Calculated values only: longitudinal speed of sound and maximum zone-centre phonon frequency without LO shift of 9 crystals that contain selenium, obtained with UPET at the PET-OMAD-S level. Unlike the other columns, the mean atomic mass needs no calculation, only the formula.

| crystal | longitudinal speed of sound (km/s) | max. phonon at Γ, no LO shift (cm⁻¹) | mean atomic mass (u) |
|---|---|---|---|
| Y4Se3 (R-3m) | 4.5 | 219 | 85 |
| Zn5TeSe4 (Imm2) | 4.2 | 225 | 77 |
| Zn3Hg2SeS4 (R3m) | 4.0 | 330 | 80 |
| CdSn2Se2S (P3m1) | 3.8 | 197 | 90 |
| Ge4TeSe3 (R3m) | 3.5 | 156 | 82 |
| Cd4Te2SeS (Pm) | 3.4 | 259 | 102 |
| WSe3 (P2_1/c) | 3.4 | 285 | 105 |
| Pb10SeS9 (C2/m) | 3.3 | 217 | 122 |
| Cd6HgTe6Se (Cm) | 3.1 | 174 | 123 |

Broadly, where the mean atomic mass is higher, the longitudinal speed of sound is lower. Not every pair fits. Y4Se3 has 85 u for the mean atomic mass and Zn3Hg2SeS4 has 80 u, but the longitudinal speed of sound of Y4Se3 (4.5 km/s) is higher than that of Zn3Hg2SeS4 (4.0 km/s). At 4.5 km/s, the longitudinal speed of sound of Y4Se3 is the highest in the set, while Cd6HgTe6Se sits at the bottom with 3.1 km/s.